The table below lists the band gaps of 12 crystals that contain aluminium, as calculated with WC in FLEUR. The structures used here were relaxed beforehand with HSE06, a separate method from the one used for the properties. Unlike the other columns, the mean atomic mass comes from the formula of each crystal rather than from the calculations.

```
crystal             mean atomic mass (u)  band gap (eV)
Al2O3 (R-3c)                       20.39          6.196
Mg2NbAlO6 (Fm-3m)                  26.45          1.778
Ca2NbAlO6 (Fm-3m)                  29.60          3.082
YAl2Cu3O6 (C2/m)                   35.79          1.947
Sr2NbAlO6 (Fm-3m)                  39.11          3.114
LuYAl2O6 (P4/mmm)                  41.38          2.914
YScAlInN4 (P2/m)                   41.46          1.424
Al2CuAsS2 (I-4m2)                  42.76          0.847
ScAlIn2N4 (Cmmm)                   44.70          1.040
Al2GeSe (I-42d)                    51.39          1.139
Al2CuAsTe2 (I-4m2)                 74.61          0.787
Al2CdTe4 (P-42m)                   96.68          1.350
```

For most pairs of crystals in the table, the one whose mean atomic mass is higher has the smaller band gap. A counterexample appears with Sr2NbAlO6 and Mg2NbAlO6: with 39.11 u against 26.45 u, Sr2NbAlO6 has the higher mean atomic mass, and still its band gap is larger, at 3.114 eV compared with 1.778 eV.

Likewise, Al2CdTe4 has a higher mean atomic mass than Al2CuAsS2 (96.68 u against 42.76 u), and still the band gap of Al2CdTe4 is larger, with 1.350 eV compared with 0.847 eV. Among all entries, Al2O3 shows the largest band gap and Al2CuAsTe2 the smallest band gap, with values of 6.196 eV and 0.787 eV respectively. The band gap grows steadily through the series Mg2NbAlO6 1.778 eV, Ca2NbAlO6 3.082 eV, Sr2NbAlO6 3.114 eV, where one element is replaced by the next one down its group. If the crystals that contain oxygen are taken separately, their 6 values of band gap average 3.172 eV, whereas the others average 1.098 eV.